# Worked example: surface energy, mean nearest-neighbour distance and work function of films with (010) faces

Consider the 12 films with (010) faces in the table below, whose surface energy, mean nearest-neighbour distance and work function have been obtained from PBE calculations run in GPAW 26.7.0.

```
crystal          crystal structure    film  surface energy (J/m²)  mean nearest-neighbour distance (Å)  work function (eV)
Hf3WO8(010)                   Cmmm  10.4 Å                   0.76                                 2.01               3.314
CoCuSi2(010)                Pmc2_1  11.5 Å                   1.58                                 2.32               3.988
PtIrSiGe(010)               P2_1/m   7.3 Å                   1.60                                 2.40               4.749
NiRuGe2(010)                Pmn2_1  11.3 Å                   2.18                                 2.42               4.485
HfTiSi4(010)                  Amm2   3.6 Å                   1.93                                 2.44               4.522
YHfCoNi(010)                Pmc2_1  15.4 Å                   1.44                                 2.57               3.034
MoGe2(010)                    Pnma   7.0 Å                   1.72                                 2.57               4.503
Ga(010)                       Cmce  15.5 Å                   0.82                                 2.63               4.497
Al7Cu(010)                    Cmmm  11.5 Å                   0.96                                 2.71               4.135
NbMo(010)                     Cmmm  11.5 Å                   2.47                                 2.74               4.482
BaScSiGe(010)                 Amm2   4.3 Å                   1.01                                 2.75               3.139
Lu2Al2InAs(010)               Amm2   8.4 Å                   0.62                                 2.77               3.848
```

The mean nearest-neighbour distance is largest for Lu2Al2InAs(010), at 2.77 Å, and smallest for Hf3WO8(010), at 2.01 Å. In this set of crystals, knowing the work function tells us little about the mean nearest-neighbour distance.